We calculate the distance to the site's neighbours and change in volume per atom of 10 point defects in crystals that contain indium with SevenNet-l3i5 in SevenNet, and the table below gives the results.

| crystal | crystal structure | defect | mean distance to neighbours (Å) | change in volume (%) |
|---|---|---|---|---|
| In3Sb2P | P3m1 | 25% Ge | 2.70 | −3.12 |
| AlIn3O6 | R3 | 16.7% Ge | 2.18 | −1.20 |
| InCuSe2 | I-42d | Ta-doped, cell of 32 atoms | 2.47 | −0.43 |
| GaInSb2 | P-4m2 | Al-doped, cell of 32 atoms | 2.71 | 0.05 |
| MgIn4CdO8 | F-43m | 6.25% H | 2.23 | 0.05 |
| In2O3 | R-3c | 3.57% Li | 2.33 | 0.16 |
| PaInRu2 | I4/mmm | 25% Sn, −0.8% biaxial strain in the (001) plane | 2.88 | 0.34 |
| AlIn5As6 | Cm | Sn-doped, cell of 24 atoms | 2.69 | 0.46 |
| AlIn2AsP2 | P3m1 | Te-doped, cell of 24 atoms | 2.84 | 1.90 |
| MgAlInO4 | R3m | Zn-doped, cell of 28 atoms | 2.06 | 2.30 |

Of all entries, PaInRu2 with 25% Sn shows the largest distance to the site's neighbours (2.88 Å) and Zn-doped MgAlInO4 the smallest distance to the site's neighbours (2.06 Å). For these crystals, the change in volume per atom tells us little about the distance to the site's neighbours: the two show no clear relation. For the remaining crystals the mean distance to the site's neighbours is 2.71 Å, while for the 4 that contain oxygen it is 2.20 Å.